Formation energies of crystals of space group Cm

We report here the formation energies of 16 crystals of space group Cm, as calculated at the PBEsol level in VASP 6.6.1. It should be borne in mind that the mean atomic mass is determined by the formula and not by the calculations.

| crystal | formation energy (eV/atom) | mean atomic mass (u) |
|---|---|---|
| TaSi2C3 | 0.5174 | 45.5 |
| MnIn2AgSe3S | -0.3389 | 82.7 |
| Co2NiAs2Cl2 | -0.1787 | 56.8 |
| Al5CoIr | -0.3338 | 55.2 |
| MgZn2O3 | -1.8998 | 33.8 |
| Mg5SnO6 | -2.3737 | 28.0 |
| Si3Ge3PbC | 0.2570 | 65.2 |
| Al3Sb3As4P2 | -0.1240 | 67.3 |
| IrTeS | -0.2978 | 117.3 |
| ZrSn3Se2S6 | -0.6329 | 66.5 |
| GaIn4Sb3As2 | -0.1193 | 104.4 |
| Ge2B12C | 0.1258 | 19.1 |
| GaSi11 | 0.1838 | 31.6 |
| PtIr7SiGe7 | -0.4194 | 129.8 |
| Ni2TeS | -0.2950 | 69.3 |
| Zn3Al2GaIn3O12 | -1.9976 | 40.8 |

TaSi2C3 shows the highest formation energy (0.5174 eV/atom) and Mg5SnO6 the lowest (-2.3737 eV/atom). For the crystals in the table, the formation energy and the mean atomic mass appear to be unrelated. A similar formation energy does not imply a similar mean atomic mass: IrTeS and Ni2TeS, at -0.2978 eV/atom and -0.2950 eV/atom, have mean atomic masses of 117.3 u and 69.3 u respectively.